**Point defects in crystals that contain tin: calculated defect formation energy and maximum atomic spin moment**

Below, 7 point defects in crystals that contain tin are listed together with their defect formation energy and maximum atomic spin moment, which were obtained from PBEsol calculations in Quantum ESPRESSO.

| crystal | crystal structure | defect | defect formation energy (eV) | max. spin moment of an atom (μB) |
|---|---|---|---|---|
| FeRu2Sn | Heusler | Fe-on-Sn antisite, cell of 32 atoms | 1.091 | 3.11 |
| Zn4SiSnO8 | I-4 | Zn vacancy, cell of 27 atoms | 6.224 | 0.24 |
| K2SnO3 | Pnma | Sn vacancy, cell of 23 atoms | 7.949 | 0.32 |
| BaSnO3 | cubic perovskite | Ba vacancy, cell of 34 atoms | 9.072 | 0.10 |
| LiAlSn2O6 | R3 | Sn vacancy (site 1 of 2), cell of 39 atoms | 9.903 | 0.52 |
| GeSnO4 | Pmn2_1 | Sn vacancy, cell of 23 atoms | 11.630 | 0.58 |
| GeSn3O8 | Cmmm | Sn vacancy (site 2 of 2), cell of 23 atoms | 11.714 | 0.48 |

The defect formation energy ranges from 1.091 eV for the Fe-on-Sn antisite in FeRu2Sn to 11.714 eV for the Sn vacancy in GeSn3O8. The values show no evident connection between the defect formation energy and the maximum atomic spin moment. Neutral defects are considered throughout, with energies referred to the pure elements as the source and sink of the exchanged atoms.